**Summary of band gap, mean nearest-neighbour distance and density across crystals that contain calcium**

Entries: 10 crystals that contain calcium. Columns: band gap, mean nearest-neighbour distance and density, as calculated with PBEsol in Quantum ESPRESSO.

| crystal | structure | band gap (eV) | mean nearest-neighbour distance (Å) | density (g/cm³) |
|---|---|---|---|---|
| Ca2HgPdO4 | P4/mmm | 0.000 | 2.1000 | 5.57 |
| Ca2AuN | Cmcm | 0.000 | 2.4912 | 6.32 |
| Ca6Ti2ZnCoO12 | R32 | 0.000 | 2.0642 | 4.20 |
| CaNi2P2 | I4/mmm | 0.000 | 2.3976 | 5.28 |
| Sr2Ca2As2O | Imm2 | 0.999 | 2.6261 | 4.08 |
| Ca3SeS2 | P-6m2 | 1.744 | 2.8396 | 3.10 |
| Ca2PCl | P3m1 | 1.859 | 2.7755 | 2.20 |
| Ca2LiMg2B3N6 | Fmmm | 1.963 | 1.6980 | 2.67 |
| Ca2GeO4 | I4/mmm | 3.252 | 1.9801 | 4.42 |
| CaF2 | Pnnm | 6.830 | 2.2412 | 2.76 |

Of all entries, Ca2AuN has the highest density at 6.32 g/cm³, while Ca2PCl has the lowest at 2.20 g/cm³. As a rule, though not without exceptions, a crystal with a higher density has a smaller band gap. The comparison between Ca2GeO4 and Ca3SeS2 breaks the pattern. The density is 4.42 g/cm³ for Ca2GeO4 and 3.10 g/cm³ for Ca3SeS2, but the band gap of Ca2GeO4, 3.252 eV, is larger than the 1.744 eV found for Ca3SeS2.